Calculated with PBEsol in Quantum ESPRESSO 7.5: mean nearest-neighbour distance and net spin moment per atom for 6 crystals of space group Pm-3m.

<table>
<tr><th>crystal</th><th>mean nearest-neighbour distance (Å)</th><th>net moment per atom (μB)</th></tr>
<tr><td>VCo3N</td><td>2.00</td><td>0.9</td></tr>
<tr><td>GaCo3N</td><td>2.00</td><td>0.5</td></tr>
<tr><td>TiCo3N</td><td>2.02</td><td>0.5</td></tr>
<tr><td>ZnCo3C</td><td>1.99</td><td>0.2</td></tr>
<tr><td>CdCo3N</td><td>2.05</td><td>0.6</td></tr>
<tr><td>AlFe3Ge</td><td>2.31</td><td>1.2</td></tr>
</table>

The mean nearest-neighbour distance of AlFe3Ge, 2.31 Å, is the largest in the table. That of ZnCo3C, 1.99 Å, is the smallest. Net spin moment per atom tends to be larger where mean nearest-neighbour distance is larger.

One exception: the mean nearest-neighbour distance of TiCo3N is larger than that of VCo3N, 2.02 Å against 2.00 Å, yet its net spin moment per atom, 0.5 μB, is smaller than 0.9 μB. For VCo3N and ZnCo3C, mean nearest-neighbour distance nearly matches (2.00 Å vs 1.99 Å), but net spin moment per atom does not (0.9 μB vs 0.2 μB).